This table lists the work function and surface energy of 8 films with (100) faces that contain carbon, which I calculated with PBE in GPAW 26.7.0.

| crystal | crystal structure | film | work function (eV) | surface energy (J/m²) |
|---|---|---|---|---|
| Si3Ge2C(100) | I-4m2 | 7.3 Å | 4.641 | 0.876 |
| Si2GeC(100) | Pmn2_1 | 5.0 Å | 4.980 | 0.907 |
| Si3GeC2(100) | I-4m2 | 6.6 Å | 4.402 | 1.167 |
| CaSc2CO2(100) | I4/mmm | 5.9 Å | 2.532 | 1.188 |
| TaNbC2(100) | C2/m | 22.4 Å | 3.648 | 1.508 |
| Ti3VCN(100) | Imm2 | 8.1 Å | 3.442 | 1.997 |
| Ta4WC5(100) | I4/m | 7.1 Å | 3.822 | 2.023 |
| Si2SnC3(100) | Imm2 | 4.9 Å | 4.859 | 2.375 |

- Of all the crystals here, Si2GeC(100) has the largest work function (4.980 eV) and CaSc2CO2(100) the smallest work function (2.532 eV).
- The surface energy and the work function do not follow each other in any clear way here.
- Si3GeC2(100) and CaSc2CO2(100) have nearly the same surface energy (1.167 J/m² and 1.188 J/m²), but clearly different work function: 4.402 eV against 2.532 eV.
- Averaged over the 4 crystals that contain silicon, the work function is 4.721 eV. For the rest it is 3.361 eV.